Results for silicon vacancies in crystals that contain tin: defect formation energy, maximum shift of a host atom and outward shift of the neighbours

For 14 silicon vacancies in crystals that contain tin, the table lists defect formation energy, maximum shift of a host atom and outward shift of the neighbours. These are calculated values, obtained with r2SCAN in VASP.

```
crystal    crystal structure                                                      defect  defect formation energy (eV)  max. shift of a host atom (Å)  mean outward shift of neighbours (Å)
Si14GeSn               P-42m                  Si vacancy (site 3 of 5), cell of 31 atoms                           3.0                           0.85                                  0.85
Si9Sn                    R3m                  Si vacancy (site 6 of 9), cell of 29 atoms                           3.7                           0.42                                 -0.18
Si5GeSn2               P-42m  Si vacancy (next to 1 Ge, 1 Si and 2 Sn), cell of 31 atoms                           2.3                           0.44                                 -0.17
Si5Ge3Sn2                 Cm                  Si vacancy (site 1 of 5), cell of 29 atoms                           2.6                           1.95                                 -0.44
Si7GeSn2                Imm2                  Si vacancy (site 3 of 7), cell of 29 atoms                           1.8                           0.42                                 -0.29
Si4GeSn3                P3m1                  Si vacancy (site 3 of 4), cell of 31 atoms                           1.9                           2.04                                 -0.56
Si4Ge3Sn                P3m1        Si vacancy (next to 1 Ge and 3 Si), cell of 31 atoms                           1.0                           2.23                                 -0.57
SiSnC2                 P-4m2                                Si vacancy, cell of 31 atoms                           7.3                           0.42                                  0.42
Si10GeSn                  Cm                 Si vacancy (site 2 of 10), cell of 35 atoms                           1.9                           1.88                                 -0.42
Si5Ge4Sn3               P3m1                  Si vacancy (site 2 of 5), cell of 35 atoms                           1.5                           2.14                                 -0.48
Si7SnC8                   Pm                  Si vacancy (site 4 of 7), cell of 31 atoms                           7.1                           0.37                                  0.25
Si3Sn                 Pmn2_1                 Si vacancy (next to 4 Si), cell of 31 atoms                           2.2                           2.25                                 -0.59
SiSn                    Imm2                  Si vacancy (site 3 of 3), cell of 29 atoms                           1.1                           1.98                                 -0.46
SiGeSn                  P3m1        Si vacancy (next to 3 Ge and 1 Sn), cell of 23 atoms                           1.9                           0.52                                 -0.04
```

The Si vacancy in Si14GeSn has the largest outward shift of the neighbours in the table, at 0.85 Å, and the Si vacancy in Si3Sn the smallest, at -0.59 Å. The table suggests that the outward shift of the neighbours tends to be smaller in crystals whose maximum shift of a host atom is larger, at least as a rule.

The trend breaks down for the Si vacancy in Si14GeSn and the Si vacancy in Si9Sn. Although the Si vacancy in Si14GeSn has the larger maximum shift of a host atom of the two (0.85 Å and 0.42 Å), its outward shift of the neighbours is larger than that of the Si vacancy in Si9Sn (0.85 Å and -0.18 Å). Comparing the Si vacancy in SiGeSn with the Si vacancy in Si7GeSn2 turns up another exception. The maximum shift of a host atom of the Si vacancy in SiGeSn is larger at 0.52 Å, against 0.42 Å for the Si vacancy in Si7GeSn2, whereas its outward shift of the neighbours is larger, at -0.04 Å against -0.29 Å.

For clarity, the defects are neutral and their energies assume atoms are exchanged with the pure elements.